For 14 crystals that contain platinum, the densities of states near the Fermi level were calculated with PBEsol, using VASP. The results are given in the table below. Prior to the calculations, each crystal structure had been relaxed with PBE. The mean atomic mass follows from the chemical formula alone and is not a result of the calculations.

| crystal | mean atomic mass (u) | DOS within 0.2 eV of the Fermi level (states/eV per atom) |
|---|---|---|
| TiNiPt2Si4 (Pm) | 76.1 | 0.59 |
| LaPt2SiGe (P4/nmm) | 126.0 | 0.55 |
| NiPtGe2 (Pmc2_1) | 99.8 | 0.30 |
| Fe4Ni3Pt (Cmmm) | 74.3 | 0.64 |
| Pt2Ru3 (P-3m1) | 138.7 | 1.41 |
| NiPtSiGe (P2_1/m) | 88.6 | 0.37 |
| Fe3CoNiPt (Amm2) | 80.0 | 0.92 |
| PtTe (R-3m) | 161.3 | 0.47 |
| Ni3Pt (C2/m) | 92.8 | 1.63 |
| MnCoPdPt (Pmmm) | 103.8 | 1.20 |
| Al2CoPt (P4/mmm) | 77.0 | 0.36 |
| NiCu2PtSi4 (Pm) | 61.7 | 0.34 |
| NiPdPt2Si4 (Pm) | 83.5 | 0.30 |
| PtBi2 (P31m) | 204.3 | 0.41 |

The mean density of states near the Fermi level is 0.43 states/eV per atom for the 5 crystals that contain silicon and 0.82 states/eV per atom for the others. The density of states near the Fermi level and the mean atomic mass show no clear relation in this table.